**Results for crystals of three elements: Debye temperature, density, volume per atom and band gap**

This table holds Debye temperature, density, volume per atom and band gap of 11 crystals of three elements, all worked out by calculation in SIESTA 5.4.2 with PW91.

```json
[
  {"crystal": "AlInO3", "structure": "R-3c", "elastic Debye temperature (K)": 601, "density (g/cm³)": 6.1, "volume per atom (Å³)": 10.3, "band gap (eV)": 1.86},
  {"crystal": "Sc2AlN3", "structure": "P-3m1", "elastic Debye temperature (K)": 886, "density (g/cm³)": 4.2, "volume per atom (Å³)": 10.5, "band gap (eV)": 0.42},
  {"crystal": "MgSiN2", "structure": "I-42d", "elastic Debye temperature (K)": 828, "density (g/cm³)": 3.1, "volume per atom (Å³)": 10.9, "band gap (eV)": 3.47},
  {"crystal": "YGaN2", "structure": "P-4m2", "elastic Debye temperature (K)": 361, "density (g/cm³)": 5.1, "volume per atom (Å³)": 15.1, "band gap (eV)": 0.38},
  {"crystal": "LuIn2Si", "structure": "P4/mmm", "elastic Debye temperature (K)": 209, "density (g/cm³)": 8.1, "volume per atom (Å³)": 22.2, "band gap (eV)": 0.00},
  {"crystal": "Ca3GeN", "structure": "Pm-3m", "elastic Debye temperature (K)": 419, "density (g/cm³)": 3.1, "volume per atom (Å³)": 22.4, "band gap (eV)": 0.00},
  {"crystal": "LuGaIn2", "structure": "P4/mmm", "elastic Debye temperature (K)": 199, "density (g/cm³)": 8.7, "volume per atom (Å³)": 22.7, "band gap (eV)": 0.00},
  {"crystal": "Mg2CdSb2", "structure": "P-3m1", "elastic Debye temperature (K)": 121, "density (g/cm³)": 4.8, "volume per atom (Å³)": 27.7, "band gap (eV)": 0.00},
  {"crystal": "Ca3GeP", "structure": "Pm-3m", "elastic Debye temperature (K)": 320, "density (g/cm³)": 2.4, "volume per atom (Å³)": 31.1, "band gap (eV)": 0.00},
  {"crystal": "KMgSb", "structure": "P4/nmm", "elastic Debye temperature (K)": 224, "density (g/cm³)": 3.1, "volume per atom (Å³)": 32.6, "band gap (eV)": 1.28},
  {"crystal": "KMgBi", "structure": "P4/nmm", "elastic Debye temperature (K)": 175, "density (g/cm³)": 4.4, "volume per atom (Å³)": 34.5, "band gap (eV)": 0.40}
]
```

Crystals with a higher Debye temperature mostly have a smaller volume per atom. Not every pair follows the tendency. Ca3GeP has a higher Debye temperature than LuIn2Si (320 K and 209 K), but its volume per atom is larger (31.1 Å³ and 22.2 Å³).

Of the crystals listed, Sc2AlN3 has the highest Debye temperature (886 K). The lowest belongs to Mg2CdSb2 (121 K). Mean Debye temperature: 624 K for the 4 crystals that contain nitrogen, 264 K for the rest.